### Point defects in crystals that contain oxygen, maximum atomic spin moment and gap between filled and empty levels

Data: maximum atomic spin moment and gap between filled and empty levels of 11 point defects in crystals that contain oxygen, each value calculated in the unnamed code with HSEsol. The structures used here are those relaxed with PBE.

```
crystal     crystal structure                                     defect  max. spin moment of an atom (μB)  gap between filled and empty levels (eV)
SrFe2P4O14                P-1                 Mn-doped, cell of 42 atoms                               4.1                                      3.42
In2PO5                    P-1                  N-doped, cell of 32 atoms                               0.1                                      1.25
HfZnFe2O6                  R3  O vacancy (site 2 of 2), cell of 39 atoms                               4.0                                      1.15
Mg2TiO4                spinel        Mg-on-Ti antisite, cell of 28 atoms                               0.4                                      0.98
ScGaO3                     Cm          Cu interstitial, cell of 31 atoms                               0.2                                      0.95
SnSO                    P2_13                  N-doped, cell of 48 atoms                               0.7                                      0.49
In2O3                    Pbca                 Zn-doped, cell of 40 atoms                               0.3                                      0.31
HfGeO4                   Cmmm               Hf vacancy, cell of 47 atoms                               0.8                                      0.00
NaLiTaNbO6                 R3                 Ni-doped, cell of 40 atoms                               1.6                                      0.00
ScAgO2               P6_3/mmc               Sc vacancy, cell of 31 atoms                               0.4                                      0.00
Sr2VGaO6                Fm-3m                  F-doped, cell of 40 atoms                               0.3                                      0.00
```

In this table, the gap between filled and empty levels and the maximum atomic spin moment show no clear relation.